# Density and mean nearest-neighbour distance for crystals of two elements

The table lists density and mean nearest-neighbour distance for 9 crystals of two elements, calculated with rSCAN in GPAW.

| crystal | structure | density (g/cm³) | mean nearest-neighbour distance (Å) |
|---|---|---|---|
| TiO2 | P6_222 | 2.2 | 1.808 |
| Si3C | P-4m2 | 2.7 | 2.062 |
| SiC7 | P-43m | 3.4 | 1.627 |
| TiO2 | P4_2/mnm | 4.2 | 1.949 |
| TiO2 | rutile | 4.2 | 1.949 |
| WS3 | ReO3 type | 4.6 | 2.331 |
| CaZn5 | P6/mmm | 6.0 | 2.662 |
| ZnSe | NiAs type | 6.3 | 2.663 |
| IrSi2 | fluorite | 9.0 | 2.461 |

The mean nearest-neighbour distance is mostly larger where the density is higher. Against this tendency, the density of TiO2 (P4_2/mnm) exceeds that of Si3C (4.2 g/cm³ against 2.7 g/cm³), while its mean nearest-neighbour distance is smaller: 1.949 Å against 2.062 Å. Density ranges from 2.2 g/cm³ for TiO2 (P6_222) to 9.0 g/cm³ for IrSi2. Averaged over the 3 crystals that contain oxygen, the density is 3.5 g/cm³. Over the remaining crystals it is 5.3 g/cm³.